Calculated band gaps of crystals of space group Pm

Listed here are 10 crystals of space group Pm together with their band gaps, as calculated in Quantum ESPRESSO 7.5 at the LDA level. Structural relaxation was carried out separately, with r2SCAN, before these values were calculated. Mean atomic masses are taken from the chemical formula rather than from the calculations.

```
crystal       band gap (eV)  mean atomic mass (u)
Ta2W2Si5Ge3             0.0                    91
Zr2TiPtSi4              0.0                    67
AlGaIn2As2N2            0.0                    63
AlGa4In3P8              0.7                    56
Si3SnPbC3               0.0                    56
SiGe2Sn3N8              1.0                    46
ZnGa2In2CuO8            0.0                    45
SiGe2SnO8               1.8                    35
Si3Ge3N8                3.3                    30
Ca4ClF7                 5.5                    27
```

As a rule, though not always, a higher mean atomic mass comes with a smaller band gap. Compare AlGa4In3P8 and ZnGa2In2CuO8: the mean atomic mass is higher for AlGa4In3P8 (56 u as opposed to 45 u), yet the band gap of AlGa4In3P8 is larger, at 0.7 eV against 0.0 eV.